# Maximum atomic spin moment, volume per atom and density computed for a set of crystals that contain chromium

Below are the maximum atomic spin moment, volume per atom and density of 16 crystals that contain chromium. They were calculated with the unnamed code, using r2SCAN.

```
crystal            max. spin moment of an atom (μB)  volume per atom (Å³)  density (g/cm³)
CrTe (NiAs type)                                3.9                 23.74            6.281
CrFeO3 (R-3)                                    3.8                  9.84            5.260
Cr2FeTe4 (spinel)                               3.3                 26.12            6.087
CrPdPt3 (Cm)                                    3.3                 14.95           16.516
ZnCr2S4 (spinel)                                2.8                 17.87            3.950
Cr3Fe3Sn2 (P-6m2)                               2.7                 14.24            8.174
Cr2S3 (R-3)                                     2.6                 17.22            3.861
ZnCr2O4 (spinel)                                2.5                 10.34            5.355
CrHO2 (Pnma)                                    2.4                  8.14            4.336
ZrCr2N3 (I4/mmm)                                2.4                 10.25            6.407
NaCrO2 (C2/m)                                   2.4                 10.11            4.391
CuCrO2 (C2/m)                                   2.4                 10.82            5.659
CrAgO2 (C2/m)                                   2.4                 11.89            6.698
Na3CrF6 (P-31c)                                 2.4                 13.39            2.914
TiCrMo2N4 (P2/m)                                2.4                  9.61            7.510
Ti3Cr2N5 (C2/m)                                 2.2                  9.24            5.708
```

The density showed no clear dependence on maximum atomic spin moment across the table. At 16.516 g/cm³, CrPdPt3 showed the highest density of the table. Na3CrF6 showed the lowest density, at 2.914 g/cm³.